## Debye temperature, longitudinal speed of sound and formation energy of crystals of space group P-1, calculated values

This entry collects the Debye temperature, longitudinal speed of sound and formation energy of 11 crystals of space group P-1. The values are results of PET-OMAD-S calculations performed with UPET.

```
crystal     elastic Debye temperature (K)  longitudinal speed of sound (km/s)  formation energy (eV/atom)
La3GeI5                             97.44                                2.00                      -1.309
ZrHfSi4                            489.86                                6.22                      -0.714
TaNbRe2Si8                         553.17                                6.61                      -0.487
Tl2SnSe3                            94.23                                1.82                      -0.340
Rh2SbSe8                           254.97                                3.78                      -0.277
RuAs4                              394.20                                5.41                      -0.187
Sb4Te3Se3                          173.22                                2.90                      -0.184
RhSb2Se8                           208.02                                3.39                      -0.154
WSnTe2Se2                          159.20                                2.60                      -0.131
In2AuSb2                           127.25                                2.81                      -0.052
ZrHfPb4                            147.95                                2.86                      -0.014
```

The longitudinal speed of sound generally increases with the Debye temperature. Where the Debye temperature is higher, the longitudinal speed of sound is for the most part higher too. The tendency does not hold for WSnTe2Se2 and In2AuSb2. With a Debye temperature of 159.20 K, WSnTe2Se2 lies above In2AuSb2 at 127.25 K, yet the longitudinal speed of sound of WSnTe2Se2 is lower, with 2.60 km/s against 2.81 km/s. At the upper end of the range in longitudinal speed of sound stands TaNbRe2Si8, with 6.61 km/s. At the lower end stands Tl2SnSe3, with 1.82 km/s.